# Point defects in crystals that contain zirconium compared by substitution energy and change in volume per atom

Below are 8 point defects in crystals that contain zirconium with their substitution energy and change in volume per atom, as calculated using UPET with PET-OMat-S.

| crystal | crystal structure | defect | substitution energy (eV) | change in volume (%) |
|---|---|---|---|---|
| ZrWN2 | P-6m2 | Ti-doped, cell of 32 atoms | -0.23 | -1.39 |
| Zr3CN | R-3 | Hf-doped, cell of 30 atoms | -0.01 | -0.22 |
| ZrNi2 | cubic Laves | Co-doped, cell of 24 atoms | 0.11 | -0.10 |
| Zr3SiO8 | Cmmm | Sb-doped, cell of 24 atoms | 6.64 | 0.57 |
| ZrSO | P2_13 | Se-doped, cell of 24 atoms | 0.51 | 0.84 |
| ZrMo2 | cubic Laves | Y-doped, cell of 24 atoms | 0.87 | 0.94 |
| ZrNbO4 | P-4m2 | In-doped, cell of 24 atoms | 4.30 | 1.01 |
| Sr2ZrTiO6 | I4/m | Bi-doped, cell of 40 atoms | 8.31 | 1.88 |

As a general tendency, a higher substitution energy goes with a larger change in volume per atom in this table. Against the tendency, Sb-doped Zr3SiO8 shows a higher substitution energy than Y-doped ZrMo2 (6.64 eV vs. 0.87 eV), while its change in volume per atom is smaller (0.57 % vs. 0.94 %). Substitution energy ranges from -0.23 eV for Ti-doped ZrWN2 up to 8.31 eV for Bi-doped Sr2ZrTiO6. Averaged over the 4 crystals that contain oxygen, the substitution energy is 4.94 eV, against 0.18 eV for the rest. Defect energies here are for neutral defects, with atoms exchanged with the pure elements.